# Crystals with the cubic perovskite structure: volume per atom and band gap from calculations

For 12 crystals with the cubic perovskite structure we calculated the volume per atom and band gap with WC in SIESTA 5.4.2, and the table collects the results. The column with the mean atomic mass needs no calculation at all. You can read it off the formula.

```
crystal  volume per atom (Å³)  mean atomic mass (u)  band gap (eV)
NaZnH3                    9.7                 18.28           0.00
LaTiO3                   12.0                 46.95           0.00
NaHgH3                   12.1                 45.32           0.00
KSnI3                    47.2                107.70           0.18
CsSnBr3                  38.2                 98.27           0.20
CsSnI3                   47.6                126.46           0.22
BaZrS3                   24.6                 64.95           0.26
CsSnCl3                  33.5                 71.59           0.54
CsHgF3                   18.6                 78.10           0.91
CsSnF3                   20.7                 61.72           1.35
CaTiO3                   11.4                 27.19           1.84
CsCaF3                   17.8                 46.00           7.21
```

If you replace one element by the one below it in the same group, you might expect a steady trend in band gap, but CsSnF3 1.35 eV, CsSnCl3 0.54 eV, CsSnBr3 0.20 eV, CsSnI3 0.22 eV shows none. If you look for a relation between the volume per atom and the band gap here, you won't find a clear one.

Calculated with WC, band gaps tend to be smaller than what is measured.